# Computed Young's modulus, transverse speed of sound and effective electron mass of selected crystals of space group Cmcm

This table collects calculated Young's modulus, transverse speed of sound and effective electron mass for 6 crystals of space group Cmcm, obtained with r2SCAN in VASP 6.6.1.

\begin{tabular}{lrrr}
\hline
crystal & Young's modulus (GPa) & transverse speed of sound (km/s) & electron mass (mₑ) \\
\hline
CdSO4 & 76.94 & 2.6 & 0.44 \\
MgVO3 & 99.06 & 3.5 & 2.34 \\
BiCN2F & 104.80 & 2.4 & 0.53 \\
ScVO4 & 130.16 & 3.9 & 1.17 \\
MgSO4 & 140.34 & 4.4 & 0.51 \\
TiAl2O5 & 270.98 & 5.3 & 2.58 \\
\hline
\end{tabular}

The Young's modulus of TiAl2O5, 270.98 GPa, is the highest value in the table, and that of CdSO4, 76.94 GPa, is the lowest. Crystals with a higher Young's modulus mostly have a higher transverse speed of sound as well. The tendency does not hold for BiCN2F and CdSO4. Although the Young's modulus of BiCN2F is higher (104.80 GPa against 76.94 GPa), its transverse speed of sound is lower (2.4 km/s against 2.6 km/s).